### Point defects in crystals that contain lanthanum: change in volume per atom and density of states near the Fermi level

Below are 10 point defects in crystals that contain lanthanum with their change in volume per atom and density of states near the Fermi level. All values are calculated: PBEsol, run in VASP.

```
crystal	crystal structure	defect	change in volume (%)	DOS within 0.4 eV of the Fermi level (states/eV per atom)
LaCu4Pd	R3m	In-doped, cell of 24 atoms	2.261	0.4
LaAu	Cmcm	K-doped, cell of 24 atoms	0.731	0.8
LaRu2P2	I4/mmm	Sb-doped, cell of 25 atoms	2.464	0.5
CsLaSi4	C222_1	12.5% K	-0.580	0.3
La3Si2	P4/mbm	Al-doped, cell of 30 atoms	0.766	1.0
LaCrGe3	P6_3/mmc	16.7% W	1.157	0.4
LaRu2Si2	I4/mmm	25% Sb	5.667	0.5
LaMgNi4	F-43m	Li-doped, cell of 24 atoms	-0.949	0.8
LaPd2Ge2	I4/mmm	25% Ga	0.354	0.6
LaZn	CsCl type	In-doped, cell of 32 atoms	1.065	0.9
```

I find no clear relation between the density of states near the Fermi level and the change in volume per atom in this table. The density of states near the Fermi level is highest for Al-doped La3Si2, with 1.0 states/eV per atom, and lowest for CsLaSi4 with 12.5% K, with 0.3 states/eV per atom.